**Elastic constant C11, c-axis product of resistivity and mean free path, elastic constant C12 and basal-plane Drude plasma energy of selected crystals of space group P3m1**

Calculated values of elastic constant C11, c-axis product of resistivity and mean free path, elastic constant C12 and basal-plane Drude plasma energy are tabulated for 7 crystals of space group P3m1. The method is PBEsol and the unnamed program.

```
crystal	C11 (GPa)	c-axis product of resistivity and mean free path (×10⁻¹⁶ Ω m²)	C12 (GPa)	basal-plane Drude plasma energy (eV)
HfTa2CN2	540.04	7.470	178	8.246
TaNbMo	307.58	5.732	174	7.564
AlCuPt	239.62	7.678	128	6.593
InAgAuPd	97.44	13.016	108	6.335
Ti2AlRu	205.05	25.158	96	4.113
AlWC2	291.58	12.400	141	3.362
Nb2WCN2	625.80	91.593	238	2.276
```

Of all the entries, Nb2WCN2 has the highest elastic constant C11, at 625.80 GPa. The lowest is that of InAgAuPd, at 97.44 GPa. The elastic constant C11 and the elastic constant C12 tend to rise together. Ti2AlRu and InAgAuPd go against this: Ti2AlRu has the higher elastic constant C11 (205.05 GPa against 97.44 GPa), yet its elastic constant C12 is lower (96 GPa against 108 GPa). For the 3 crystals that contain carbon, the mean elastic constant C11 is 485.81 GPa. The remaining crystals give 212.42 GPa.